Table of minimum direct gaps for a set of crystals that contain scandium

This report covers 19 crystals that contain scandium. Their minimum direct gaps were obtained from mBJ calculations carried out in VASP and are given in the following table. Before the present calculations, PBE had been used to relax the crystal structures. The mean atomic mass is included for reference. It is obtained from the formula and does not depend on the calculations.

```
crystal             mean atomic mass (u)  minimum direct gap (eV)
La2ScAlO6 (P4/mmm)                  44.6                      3.3
ScAlGa2N4 (R3m)                     33.4                      3.0
LaScNb2O8 (I-4)                     41.5                      4.3
Sc2InN3 (P-3m1)                     41.1                      2.9
ScTaAl2O7 (Cmmm)                    35.6                      3.6
ScN (P6_3/mmc)                      29.5                      2.1
ScAlGa2N4 (Pm)                      33.4                      3.6
Y2Sc3Ga2N7 (Imm2)                   39.3                      1.8
Sc2InN3 (I4/mmm)                    41.1                      1.6
YSc2N3 (Immm)                       36.8                      1.5
ScInN2 (P3m1)                       46.9                      2.4
YScO3 (R3c)                         36.4                      5.7
KScHf2O6 (Pmm2)                     53.7                      4.8
Ca2ScNbO6 (P4/mmm)                  31.4                      2.3
ScAlIn2N4 (I-42m)                   44.7                      2.6
ScGaN2 (P3m1)                       35.7                      3.4
Sc2HfGeO7 (Cmc2_1)                  41.2                      3.0
ScSbO4 (Cmmm)                       38.5                      3.0
ScAlO3 (R3c)                        24.0                      6.0
```

The data do not show any evident connection between the minimum direct gap and the mean atomic mass. Averaged over the 9 crystals that contain oxygen, the minimum direct gap is 4.0 eV. For the remaining crystals the mean is 2.5 eV.